Listed here are 8 crystals that contain sulfur together with their density of states near the Fermi level and density of states at the Fermi level, which were computed with PBE using CP2K. Each structure entered these calculations after a prior relaxation with PBE+D3(BJ). The column of mean atomic masses is taken from the formulas and does not come from the calculations.

```
crystal            DOS within 0.2 eV of the Fermi level (states/eV per atom)  mean atomic mass (u)  DOS at the Fermi level (states/eV per atom)
TiSeS (P-3m1)                                                           0.27                 52.97                                        0.283
TaMoSe2S2 (P-6m2)                                                       0.45                 83.16                                        0.464
NbMoSe2S2 (P-6m2)                                                       0.47                 68.49                                        0.501
TaPtS4 (P2/m)                                                           0.55                 84.05                                        0.662
NbPtS4 (P2/m)                                                           0.62                 69.37                                        0.686
NbPtSe2S2 (P2/m)                                                        0.64                 85.01                                        0.725
Re2SeS3 (P3m1)                                                          0.77                 91.26                                        0.857
NbSeS (R3m)                                                             0.89                 67.98                                        0.919
```

Sorting the crystals by density of states at the Fermi level gives exactly the same order as sorting them by density of states near the Fermi level, without a single exception. At one end of the range stands NbSeS, whose density of states at the Fermi level of 0.919 states/eV per atom is the highest in the table, and at the other end TiSeS, with 0.283 states/eV per atom.